**Calculation of volume per atom, Drude plasma energy and product of resistivity and mean free path for crystals of space group Immm**

The table lists the volume per atom, Drude plasma energy and product of resistivity and mean free path of 6 crystals of space group Immm, as calculated with PBEsol in Quantum ESPRESSO.

\begin{tabular}{lrrr}
\hline
crystal & volume per atom (Å³) & Drude plasma energy (eV) & resistivity × mean free path (×10⁻¹⁶ Ω m²) \\
\hline
Hf2TiN3 & 10.78 & 7.5 & 7.273 \\
NbMoB4 & 8.87 & 6.5 & 7.513 \\
Ti3CN2 & 9.48 & 6.4 & 7.947 \\
NbV2C3 & 9.55 & 5.9 & 7.236 \\
VCrB4 & 7.50 & 4.5 & 10.124 \\
Li3Sc & 20.21 & 2.8 & 17.352 \\
\hline
\end{tabular}

The volume per atom ranges from 7.50 Å³ for VCrB4 to 20.21 Å³ for Li3Sc. No consistent trend of the Drude plasma energy with the volume per atom could be identified in the table.